Below are calculated values of the density and volume per atom for 8 crystals of space group P6/mmm. The method is vdW-DF-cx, and the program is SIESTA. The mean atomic mass is not a result of the calculations. It follows from the formula.

```
crystal   density (g/cm³)  mean atomic mass (u)  volume per atom (Å³)
WS3                  4.22                    70                  27.6
WO3                  6.35                    58                  15.2
NaC12                2.24                    13                   9.5
LaPd5               10.30                   112                  18.0
ScBe5                2.39                    15                  10.4
CaZn3Cu2             6.32                    61                  15.9
WSe3                 5.37                   105                  32.6
VP2                  4.79                    38                  13.0
```

The volume per atom and the mean atomic mass tend to rise together. Where the volume per atom is larger, the mean atomic mass is mostly higher too. Compare WS3 with LaPd5. The volume per atom is larger for WS3 (27.6 Å³) than for LaPd5 (18.0 Å³). Still, the mean atomic mass of WS3 is lower, at 70 u against 112 u. The mean volume per atom is 25.1 Å³ for the 3 crystals that contain tungsten. It is 13.4 Å³ for the remaining crystals.